## Volume per atom and density of crystals that contain fluorine

We ran PBEsol calculations in VASP for 15 crystals that contain fluorine. The table shows the resulting volume per atom and density. The mean atomic mass is taken from the formula. It is not a result of the calculations.

| crystal | volume per atom (Å³) | density (g/cm³) | mean atomic mass (u) |
|---|---|---|---|
| LaF2 (CdI2 type) | 18.3 | 5.4 | 59 |
| LiF (wurtzite) | 9.9 | 2.2 | 13 |
| NaCaF3 (cubic perovskite) | 16.8 | 2.4 | 24 |
| HgF2 (fluorite) | 14.2 | 9.3 | 80 |
| InF (zinc blende) | 23.3 | 4.8 | 67 |
| KF (zinc blende) | 25.0 | 1.9 | 29 |
| CsK2AlF6 (Fm-3m) | 18.6 | 3.1 | 35 |
| NaHF2 (C2/m) | 12.0 | 2.1 | 15 |
| CuF (wurtzite) | 11.1 | 6.2 | 41 |
| HF (Pnma) | 9.1 | 1.8 | 10 |
| ZrF6 (Fm-3m) | 17.3 | 2.8 | 29 |
| CsRb2MoF6 (Fm-3m) | 21.7 | 3.9 | 51 |
| BaF2 (fluorite) | 19.6 | 4.9 | 58 |
| SrLaF5 (P4/mmm) | 13.5 | 5.6 | 46 |
| CuF (NiAs type) | 11.4 | 6.0 | 41 |

Compare the density and mean atomic mass columns. Mostly, where the density is higher, the mean atomic mass is higher too. Take CuF (wurtzite) and InF. The density of CuF (wurtzite) is higher (6.2 g/cm³ vs. 4.8 g/cm³), but its mean atomic mass is lower (41 u vs. 67 u). This goes against the trend.

Here the atomic mass does not decide the result. The atoms of InF are heavier, yet it is the less dense crystal. Each atom has 23.3 Å³ of space, against 11.1 Å³ in CuF (wurtzite). Since density is mean atomic mass over volume per atom, that is the reason. HgF2 has the highest density in the table, with 9.3 g/cm³. HF has the lowest density, with 1.8 g/cm³.